**Data set of crystals that contain gallium: density of states near the Fermi level and volume per atom**

Each row of the table is one of 12 crystals that contain gallium, and the columns give its density of states near the Fermi level and volume per atom. The numbers were calculated in GPAW 26.7.0 with PBE.

| crystal | structure | DOS within 0.2 eV of the Fermi level (states/eV per atom) | volume per atom (Å³) |
|---|---|---|---|
| GaBi | zinc blende | 0.1 | 33.4 |
| HfCrGa4 | Pmmm | 0.4 | 16.9 |
| Ga2Au | I4/mcm | 0.3 | 18.7 |
| GaCuSe2 | P3m1 | 0.2 | 23.1 |
| Nb2GaC | P6_3/mmc | 0.4 | 14.6 |
| GaCd2Ni3 | P4/mmm | 0.5 | 14.3 |
| CaAl2GaAs | P3m1 | 0.2 | 22.4 |
| Ti2AlGa | P4/mmm | 0.8 | 16.0 |
| BaCaAl7Ga | P2 | 0.3 | 22.6 |
| GaInSbP | P3m1 | 0.2 | 28.3 |
| Nb6GaPb | Pm-3 | 1.5 | 18.3 |
| Ga2Pt3Sn2 | Cm | 0.4 | 19.6 |

As a rule, the density of states near the Fermi level is lower where the volume per atom is larger. This is a tendency, not a strict law. Nb6GaPb and Nb2GaC are an example where the tendency fails: the volume per atom of Nb6GaPb is larger (18.3 Å³ against 14.6 Å³), and still its density of states near the Fermi level, 1.5 states/eV per atom, is higher than the 0.4 states/eV per atom found for Nb2GaC. GaBi has the largest volume per atom in the table, at 33.4 Å³. The smallest volume per atom belongs to GaCd2Ni3, at 14.3 Å³.